# The distance to the site's neighbours and substitution energy of arsenic-doped crystals

This table gives 15 arsenic-doped crystals and their distance to the site's neighbours and substitution energy. All values come from PET-OMat-S calculations run in UPET 0.3.1.

```
crystal    crystal structure                                                                defect  mean distance to neighbours (Å)  substitution energy (eV)
Si7C                   P-43m                                            As-doped, cell of 32 atoms                             2.49                    -1.436
NaAlSi                  Cmme     As-doped, −1% biaxial strain in the (110) plane, cell of 24 atoms                             2.64                    -0.888
Ti4Co7Ge6              Im-3m                                            As-doped, cell of 34 atoms                             2.36                    -0.206
Zr2Ge2PCl               P4mm                                            As-doped, cell of 24 atoms                             2.77                    -0.156
Ge7Sn                   Pmm2                                            As-doped, cell of 32 atoms                             2.56                     0.004
Co                       hcp                                            As-doped, cell of 36 atoms                             2.53                     0.006
Si3Sn                  P-4m2                                            As-doped, cell of 32 atoms                             2.59                     0.037
Bi                      R-3m                                            As-doped, cell of 32 atoms                             3.22                     0.044
Ge                   diamond                                            As-doped, cell of 54 atoms                             2.55                     0.111
Si5Sn3                   R3m  As-doped, +1.6% biaxial strain in the (0001) plane, cell of 32 atoms                             2.56                     0.160
Au                       fcc                                            As-doped, cell of 27 atoms                             2.95                     0.639
CdPbTeSe                 R3m    As-doped, +3% biaxial strain in the (0001) plane, cell of 28 atoms                             2.89                     1.149
MnCo2Si              Heusler                                            As-doped, cell of 32 atoms                             2.46                     1.241
ZnSe                wurtzite    As-doped, +2% biaxial strain in the (0001) plane, cell of 36 atoms                             2.41                     1.503
TiSeS                      –                                     As-doped, sheet, cell of 36 atoms                             2.53                     1.893
```

No clear link between the substitution energy and the distance to the site's neighbours appears in these data. The table holds 3 crystals that contain selenium. The mean substitution energy is 1.515 eV for these and -0.037 eV for the rest. The substitution energy ranges from -1.436 eV for As-doped Si7C to 1.893 eV for As-doped TiSeS. Each defect is neutral. Its energy is given for atoms exchanged with the pure elements.